**Notes on extinction coefficient at 193 nm and refractive index at 589 nm in crystals of three elements**

Table of extinction coefficient at 193 nm and refractive index at 589 nm, calculated with TASK in VASP, covering 14 crystals of three elements. Structures were relaxed beforehand with r2SCAN. Unlike the other columns, the mean atomic mass follows from the formula alone.

```
crystal	extinction coefficient at 193 nm	mean atomic mass (u)	refractive index at 589 nm
PdPb3O4 (I4/mmm)	1.67	99.0	3.9
Mn3TeO6 (R-3)	0.31	38.8	1.9
Mn3MoO6 (R-3)	0.73	35.7	1.7
TiPbSe3 (cubic perovskite)	1.65	98.4	2.8
LaSeO (Cmce)	0.85	78.0	2.7
Ba3PdO4 (I4/mmm)	0.94	72.8	2.2
BaSnO3 (cubic perovskite)	0.17	60.8	1.9
BaNbO3 (cubic perovskite)	1.29	55.6	0.1
W3MoO12 (I4mm)	1.13	52.5	2.9
Ta2ZnO6 (P4_2/mnm)	1.54	58.1	2.2
CaNbO3 (R-3c)	1.10	36.2	0.3
LaSO (Cmce)	0.77	62.3	2.2
PbTiO3 (cubic perovskite)	1.27	60.6	2.7
TiPbS3 (cubic perovskite)	2.06	70.2	4.6
```

- On the whole, crystals with a higher mean atomic mass also have a higher refractive index at 589 nm, though not without exception.
- Ba3PdO4 goes against this: its mean atomic mass is higher than that of W3MoO12 (72.8 u against 52.5 u), yet its refractive index at 589 nm of 2.2 is lower than the 2.9 of W3MoO12.
- The 4 crystals that contain lead have a mean refractive index at 589 nm of 3.5, the others one of 1.8.